## Computed values of band gap and effective electron mass for crystals that contain oxygen

Calculations with RPBE in GPAW were carried out for 7 crystals that contain oxygen. The table gives the resulting band gap and effective electron mass. Structural relaxation was carried out separately, with LDA, before the present calculations. The column for mean atomic mass requires no calculation of the kind described above. It is determined by the formula.

| crystal | band gap (eV) | mean atomic mass (u) | electron mass (mₑ) |
|---|---|---|---|
| Si2CO6 (C2) | 6.699 | 18.2 | 0.545 |
| Mg2TiGeO6 (R3) | 3.367 | 26.5 | 1.455 |
| MgZn2O3 (Imm2) | 1.659 | 33.8 | 0.252 |
| SnSiO4 (P-6m2) | 3.084 | 35.1 | 0.567 |
| MoO3 (Pna2_1) | 1.373 | 36.0 | 0.437 |
| MgZn2CdO4 (Pmm2) | 0.924 | 41.4 | 0.193 |
| AlIn3O6 (R3) | 2.088 | 46.7 | 0.229 |

The band gap ranges from 0.924 eV for MgZn2CdO4 to 6.699 eV for Si2CO6. On the whole, the band gap is larger where the effective electron mass is larger, though the tendency is not strict. The tendency does not hold for MoO3 and AlIn3O6. Although the effective electron mass of MoO3 is larger (0.437 mₑ, compared with 0.229 mₑ), its band gap of 1.373 eV is smaller than the 2.088 eV of AlIn3O6.